# Comparison of effective electron mass and band gap across crystals that contain yttrium

This page collects the effective electron mass and band gap of 10 crystals that contain yttrium, as calculated with PBEsol in GPAW. The crystal structures were relaxed beforehand with PBE.

| crystal | structure | electron mass (mₑ) | band gap (eV) |
|---|---|---|---|
| Y2O3 | R-3c | 0.48 | 4.385 |
| Y2ScInN4 | Pmmm | 0.19 | 0.596 |
| YGa2InO6 | Cm | 0.25 | 1.857 |
| YAlO3 | R-3c | 1.11 | 4.985 |
| YScAl2N4 | Pmm2 | 0.35 | 0.752 |
| YGaN2 | P3m1 | 0.13 | 0.820 |
| LuYO3 | R3c | 0.43 | 4.156 |
| LaYGa2O6 | R32 | 0.48 | 3.428 |
| YInN2 | P4/nmm | 0.27 | 0.661 |
| YAlGaN3 | Cm | 0.67 | 2.336 |

Of all the entries, YAlO3 comes out with the largest effective electron mass (1.11 mₑ) and YGaN2 with the smallest effective electron mass (0.13 mₑ). The band gap and the effective electron mass go roughly together in this table, in that a larger band gap usually comes with a larger effective electron mass. This does not hold for YGa2InO6 and YScAl2N4. The band gap of YGa2InO6 is larger (1.857 eV against 0.752 eV), but its effective electron mass of 0.25 mₑ is smaller than the 0.35 mₑ of YScAl2N4. Taking only the 3 crystals that contain aluminium, the mean effective electron mass is 0.71 mₑ. For the others it is 0.32 mₑ.